Computed band gap and mean nearest-neighbour distance for films that contain sulfur

PBEsol calculations performed in the unnamed code provide the band gap and mean nearest-neighbour distance of the 14 films that contain sulfur collected here.

```
crystal           crystal structure                     film  band gap (eV)  mean nearest-neighbour distance (Å)
Zn2BeSe2S(11-20)               P3m1                    7.6 Å           2.50                                2.235
Cd4Se3S(010)                     Cm                    4.3 Å           2.21                                2.505
Zn5Te3S2(11-20)                 R3m                    6.1 Å           1.73                                2.400
CdS(110)                zinc blende                   18.5 Å           1.32                                2.494
SnSeS(110)                     Imma                   13.3 Å           0.43                                2.577
NiS(11-20)                      R3m                    9.4 Å           0.00                                2.181
NbS(10-10)                NiAs type                    8.5 Å           0.00                                2.423
PbS(110)                  rock salt                    6.3 Å           0.00                                2.870
Cu4AgAs3S4(001)                   –  11 Å, Ag at the surface           0.00                                2.240
Ti5Se3S2(11-20)                   –    8 Å, S at the surface           0.00                                2.472
Ti3SeS2(010)                     Cm                    4.9 Å           0.00                                2.423
InBiS2(100)                       –   12 Å, S at the surface           0.00                                2.589
PaSO(110)              half-Heusler                    4.2 Å           0.00                                2.245
Sc6As2S(110)                   C2/m                   14.1 Å           0.00                                2.595
```

With 2.870 Å, PbS(110) has the largest mean nearest-neighbour distance of all entries, whereas the mean nearest-neighbour distance of NiS(11-20), 2.181 Å, is the smallest. The mean nearest-neighbour distance shows no systematic dependence on the band gap for these crystals.